Calculations with HSE06@PBE in GPAW 26.7.0 provide the band gap, electron affinity and ionisation energy of 12 films with (110) faces that contain selenium, which are given in the table below. The geometries entering these calculations come from an earlier relaxation with PBE.

| crystal | crystal structure | film | band gap (eV) | electron affinity (eV) | ionisation energy (eV) |
|---|---|---|---|---|---|
| SnSeS(110) | Imma | 13.5 Å | 1.210 | 5.2 | 6.420 |
| Cd3Se2S(110) | – | 13 Å, S at the surface | 1.774 | 4.5 | 6.305 |
| Na2Se(110) | – | 10 Å, Na at the surface | 2.845 | 2.4 | 5.255 |
| Si4SeO7(110) | – | 12 Å, Se at the surface | 3.830 | 3.5 | 7.312 |
| ZnBeSe2(110) | I-42d | 9.7 Å | 3.363 | 3.1 | 6.468 |
| PbSe(110) | rock salt | 13.1 Å | 1.396 | 3.6 | 5.040 |
| GaAgSe2(110) | I-42d | 4.3 Å | 3.083 | 3.6 | 6.698 |
| CdSe(110) | – | 9 Å, Se at the surface | 2.051 | 4.2 | 6.288 |
| ZnSe(110) | zinc blende | 10.1 Å | 2.669 | 3.7 | 6.379 |
| In2Se3(110) | Imm2 | 11.6 Å | 2.024 | 4.6 | 6.633 |
| NaLiSe(110) | – | 10 Å, Li at the surface | 3.117 | 2.8 | 5.912 |
| Cd2SeS(110) | – | 9 Å, S at the surface | 2.071 | 4.4 | 6.434 |

The electron affinity and the band gap tend to move in opposite directions: where the electron affinity is larger, the band gap is usually smaller. Cd2SeS(110) and PbSe(110) form an exception: with electron affinity values of 4.4 eV and 3.6 eV, the band gap of Cd2SeS(110) (2.071 eV) is larger than that of PbSe(110) (1.396 eV). The largest band gap is found for Si4SeO7(110) and the smallest for SnSeS(110).